**Crystals of space group P6/mmm that contain tin, calculated shear modulus, Debye temperature, elastic constant C12 and lattice parameter a**

The table lists shear modulus, Debye temperature, elastic constant C12 and lattice parameter a for 8 crystals of space group P6/mmm that contain tin, calculated with PET-OMat-S in UPET.

| crystal | shear modulus (GPa) | elastic Debye temperature (K) | C12 (GPa) | a (Å) |
|---|---|---|---|---|
| LaCu3Sn2 | 26 | 225.88 | 59.5 | 5.8150 |
| LaNi3Sn2 | 45 | 294.32 | 68.6 | 5.6874 |
| LaFe3Sn2 | 48 | 305.18 | 59.8 | 5.6065 |
| LaOs3Sn2 | 54 | 251.68 | 133.8 | 5.7096 |
| LaYRh6Sn4 | 62 | 318.86 | 65.6 | 5.8159 |
| IrSn | 68 | 282.30 | 100.7 | 5.6646 |
| LaYCo6Sn4 | 69 | 366.13 | 57.9 | 5.5992 |
| HfMn6Ge2Sn4 | 74 | 374.51 | 46.2 | 5.2911 |

Of the crystals listed, HfMn6Ge2Sn4 has the highest shear modulus (74 GPa) and LaCu3Sn2 the lowest shear modulus (26 GPa). Where the Debye temperature is higher, the shear modulus is mostly higher as well. The trend does not hold for LaNi3Sn2 and LaOs3Sn2. With 294.32 K against 251.68 K, the Debye temperature of LaNi3Sn2 is higher, while its shear modulus, 45 GPa against 54 GPa, is lower.

Some of these crystals exist only on paper, and calculations of this kind cannot show which of them can be made.